We start with 13 crystals of space group P4mm. Their density, mean nearest-neighbour distance and formation energy were calculated with PBEsol in Quantum ESPRESSO, and the table shows the results.

| crystal | density (g/cm³) | mean nearest-neighbour distance (Å) | formation energy (eV/atom) |
|---|---|---|---|
| YSc4GaN6 | 5.1 | 2.15 | −1.6693 |
| CoNi2RuSi8 | 5.2 | 2.32 | −0.4721 |
| GeSnTeSe | 6.1 | 2.78 | −0.2476 |
| CdSnTeSe | 6.8 | 2.86 | −0.3512 |
| ZrNb5CN5 | 8.2 | 2.17 | −1.2422 |
| Al3NiCuPt | 8.5 | 2.54 | −0.6066 |
| ZrTi2TaN4 | 8.6 | 2.10 | −1.7157 |
| Nb2CrMoN2 | 8.7 | 2.09 | −0.9304 |
| NiCu2Ag | 9.8 | 2.50 | 0.1149 |
| ZrTaCu2 | 10.6 | 2.69 | 0.0465 |
| ZrHfN2 | 10.7 | 2.25 | −1.9636 |
| LaYPt4Pb4 | 12.9 | 2.79 | −0.4445 |
| Ni3Pt2Ru3 | 14.2 | 2.58 | 0.0194 |

As a rule, though not without exceptions, the crystals whose formation energy is higher also have a larger mean nearest-neighbour distance. Look at NiCu2Ag and LaYPt4Pb4 to see that the rule is not strict: NiCu2Ag has a higher formation energy (0.1149 eV/atom against −0.4445 eV/atom), but a smaller mean nearest-neighbour distance (2.50 Å against 2.79 Å). The mean nearest-neighbour distance is largest for CdSnTeSe (2.86 Å) and smallest for Nb2CrMoN2 (2.09 Å).